Below are the calculated maximum atomic spin moment, formation energy and volume per atom of 7 crystals that contain nickel. All values come from PBE calculations in VASP.

| crystal | max. spin moment of an atom (μB) | formation energy (eV/atom) | volume per atom (Å³) |
|---|---|---|---|
| Cr3Fe2NiC (Fd-3m) | 1.96 | 0.11 | 10.6 |
| Co10NiIr (P3m1) | 1.72 | 0.04 | 11.3 |
| Ni2Pt (C2/m) | 0.73 | -0.05 | 12.7 |
| Ta2V2Ni2C (I-4m2) | 0.00 | -0.38 | 12.9 |
| Lu3Ni11B4 (P6/mmm) | 0.00 | -0.51 | 11.7 |
| La3Zn4Ni2Pd2 (Immm) | 0.00 | -0.52 | 20.0 |
| LuScNi12P7 (P-6) | 0.00 | -0.77 | 12.1 |

Crystals with a higher formation energy mostly have a larger maximum atomic spin moment as well. Cr3Fe2NiC shows the highest formation energy in the table, 0.11 eV/atom, while LuScNi12P7 shows the lowest, -0.77 eV/atom.